### Table of band gap, density and volume per atom for crystals of three elements

Listed below are the calculated band gap, density and volume per atom of 6 crystals of three elements. The calculations were done with PBEsol in SIESTA 5.4.2.

\begin{tabular}{lrrrr}
\hline
crystal & structure & band gap (eV) & density (g/cm³) & volume per atom (Å³) \\
\hline
NiAuSn2 & P3m1 & 0.00 & 10.480 & 19.5 \\
TiSi3O8 & C222 & 3.03 & 3.846 & 9.4 \\
ZnPt6Sn & P4/mmm & 0.00 & 18.308 & 15.4 \\
LiHS & Pmc2\_1 & 3.21 & 1.431 & 15.5 \\
AlB2As3 & P3m1 & 0.29 & 4.513 & 16.8 \\
Al3Cu2Ag & P2/m & 0.00 & 6.130 & 14.3 \\
\hline
\end{tabular}

Looking down the table, one sees that the density mostly runs opposite to the band gap: crystals with a larger band gap usually have a lower density.